# Calculated volume per atom and Young's modulus for crystals of space group P2/m

The volume per atom and Young's modulus of 16 crystals of space group P2/m were calculated with PET-OMat-S, using UPET 0.3.1, and are given in the table.

<table>
<tr><th>crystal</th><th>volume per atom (Å³)</th><th>Young's modulus (GPa)</th></tr>
<tr><td>Mg5Hg</td><td>22.3</td><td>40.61</td></tr>
<tr><td>Al3In3Ni2</td><td>18.1</td><td>54.75</td></tr>
<tr><td>Cd2Au3Pd2Si3</td><td>18.0</td><td>55.78</td></tr>
<tr><td>NiAu3Sn4</td><td>22.0</td><td>59.07</td></tr>
<tr><td>CoNi2AuSn4</td><td>18.8</td><td>97.94</td></tr>
<tr><td>MnFe2Ni3</td><td>11.4</td><td>169.23</td></tr>
<tr><td>TiTaPt2Si4</td><td>15.3</td><td>188.83</td></tr>
<tr><td>Nd2Fe3Ru3Si4</td><td>15.6</td><td>190.67</td></tr>
<tr><td>Co5NiCu2</td><td>11.1</td><td>211.19</td></tr>
<tr><td>TiTaRu2Si4</td><td>14.6</td><td>230.16</td></tr>
<tr><td>HfTaNb2N4</td><td>11.2</td><td>235.64</td></tr>
<tr><td>Ir2RuWO8</td><td>11.2</td><td>257.28</td></tr>
<tr><td>Ta3NbO8</td><td>12.1</td><td>263.95</td></tr>
<tr><td>Y3Sc2AlN6</td><td>12.7</td><td>264.05</td></tr>
<tr><td>NbCrC</td><td>12.0</td><td>276.88</td></tr>
<tr><td>TiTa2VB4</td><td>11.4</td><td>318.33</td></tr>
</table>

Young's modulus tends to be lower where volume per atom is larger. One exception: the volume per atom of Y3Sc2AlN6 is larger than that of Co5NiCu2, 12.7 Å³ against 11.1 Å³, yet its Young's modulus, 264.05 GPa, is higher than 211.19 GPa. Crystals that contain gold (3 of them) average 70.93 GPa in Young's modulus. The others average 207.81 GPa. Young's modulus is highest for TiTa2VB4 (318.33 GPa) and lowest for Mg5Hg (40.61 GPa).